We take 14 phosphorus-doped crystals that contain germanium and compare their distance to the site's neighbours and change in volume per atom, calculated with PBEsol using VASP.

```
crystal    crystal structure                                                              defect  mean distance to neighbours (Å)  change in volume (%)
GeO2                P4_2/mnm                                           P-doped, cell of 24 atoms                             2.18                  7.86
Si3Ge                   P2/m                                           P-doped, cell of 32 atoms                             2.34                 -0.50
Cu2GeSe2S             Cmc2_1                                           P-doped, cell of 36 atoms                             2.26                 -0.30
SiGe                    P3m1                                           P-doped, cell of 24 atoms                             2.34                 -1.38
SiGeSn                  P3m1                                           P-doped, cell of 36 atoms                             2.50                 -0.35
CaAg2GeO4              I-42m                                           P-doped, cell of 32 atoms                             2.26                  0.23
RuGe                   P2_13                                           P-doped, cell of 32 atoms                             2.76                 -0.23
Si3Ge2C                 P3m1                                           P-doped, cell of 24 atoms                             2.28                 -0.97
Si3Ge2Sn                P3m1   P-doped, +1% biaxial strain in the (0001) plane, cell of 24 atoms                             2.38                 -1.20
Si7Ge3Sn2               P3m1                                           P-doped, cell of 36 atoms                             2.46                 -0.34
Si11Ge                    Cm                                           P-doped, cell of 36 atoms                             2.34                 -0.64
Si4Ge5Sn                Imm2                                           P-doped, cell of 30 atoms                             2.35                 -0.86
Si5Ge3C2                 R3m                                           P-doped, cell of 30 atoms                             2.40                  4.23
Si7Ge                  P-42m  P-doped, +2.4% biaxial strain in the (001) plane, cell of 32 atoms                             2.37                 -1.36
```

P-doped GeO2 has the largest change in volume per atom in the table, 7.86 %, while P-doped SiGe has the smallest, -1.38 %. Knowing the distance to the site's neighbours here tells you little about the change in volume per atom. Same distance to the site's neighbours roughly, 2.38 Å for P-doped Si3Ge2Sn and 2.40 Å for P-doped Si5Ge3C2, but a clear gap in change in volume per atom, -1.20 % against 4.23 %.